Calculated refractive index, minimum direct gap and formation energy: crystals of four elements

The table lists refractive index, minimum direct gap and formation energy for 21 crystals of four elements. All values were calculated with PBEsol in VASP.

```
crystal      structure  long-wavelength refractive index  minimum direct gap (eV)  formation energy (eV/atom)
ScAl2B3N6         P31m                               2.4                      3.6                      −0.977
ZrTiPb2O6         Pmm2                               2.6                      2.3                      −2.483
ScAlGa2N4           Pm                               2.4                      2.8                      −1.073
Ca2ZrHfO6        Fm-3m                               2.1                      3.4                      −3.289
NbInS2O2          P2_1                               3.0                      1.8                      −1.500
AlGaInN3          P2_1                               2.5                      1.7                      −0.716
ZnH2SO5            P-1                               1.7                      4.4                      −1.420
HfSi2GeO8         Pmmm                               2.1                      1.8                      −2.592
LiTlGeF6         F-43m                               1.6                      4.7                      −2.460
AlCdNO          Pmc2_1                               2.3                      1.5                      −1.349
RbHf2AlO6       P4/mmm                               2.0                      2.5                      −2.989
YAl2InN4          C2/m                               2.8                      2.0                      −0.981
K2ZnC2O6          R-3m                               1.7                      2.9                      −1.673
YAlAsP             R3m                               3.1                      1.6                      −0.651
AlGa2B3N6           Cm                               2.3                      3.7                      −0.760
CaZrMoO6          P312                               2.2                      2.9                      −2.807
K2AgSbCl6        Fm-3m                               2.2                      2.3                      −1.250
Ba2CuO2F          R-3m                               1.9                      2.3                      −2.430
Mg2SiGeO6         C2/m                               1.9                      3.6                      −2.435
Sc2GaInO6        P-3m1                               2.2                      2.1                      −2.558
Nb4Co4SiGe3      P-43m                               4.8                      1.3                      −0.614
```

The minimum direct gap and the refractive index tend to move in opposite directions in this table. The tendency fails for AlGa2B3N6 and Ba2CuO2F. The minimum direct gap is 3.7 eV for AlGa2B3N6 and 2.3 eV for Ba2CuO2F. The refractive index is 2.3 for AlGa2B3N6 and 1.9 for Ba2CuO2F, so that of AlGa2B3N6 is higher.